Elastic constant C12, Poisson's ratio, maximum zone-centre phonon frequency without LO shift and longitudinal speed of sound of crystals of space group R3m

For 8 crystals of space group R3m, we calculated the elastic constant C12, Poisson's ratio, maximum zone-centre phonon frequency without LO shift and longitudinal speed of sound using PET-OMAD-S as implemented in UPET 0.3.1, and the results are collected here.

| crystal | C12 (GPa) | Poisson's ratio | max. phonon at Γ, no LO shift (cm⁻¹) | longitudinal speed of sound (km/s) |
|---|---|---|---|---|
| ZrSiGeC | 97 | 0.4129 | 673.8 | 5.4 |
| TiNbN2 | 182 | 0.3993 | 558.3 | 7.0 |
| Hg4Te2SeS | 34 | 0.3749 | 236.5 | 2.8 |
| TiNbSiC | 112 | 0.3398 | 665.9 | 6.7 |
| Zn2TeS | 38 | 0.3098 | 296.3 | 4.2 |
| Ga7As5P2 | 42 | 0.2601 | 356.2 | 4.9 |
| Y2ScAlN4 | 124 | 0.2439 | 646.5 | 8.0 |
| Sn4Se3S5 | 23 | 0.2232 | 302.7 | 3.8 |

The maximum zone-centre phonon frequency without LO shift and the longitudinal speed of sound broadly rise together: where the maximum zone-centre phonon frequency without LO shift is higher, the longitudinal speed of sound is mostly higher. Compare ZrSiGeC and TiNbN2: the maximum zone-centre phonon frequency without LO shift is higher for ZrSiGeC (673.8 cm⁻¹ against 558.3 cm⁻¹), while the longitudinal speed of sound of ZrSiGeC is lower (5.4 km/s against 7.0 km/s). On average, the maximum zone-centre phonon frequency without LO shift is 278.5 cm⁻¹ for the 3 crystals that contain sulfur and 580.1 cm⁻¹ for the others.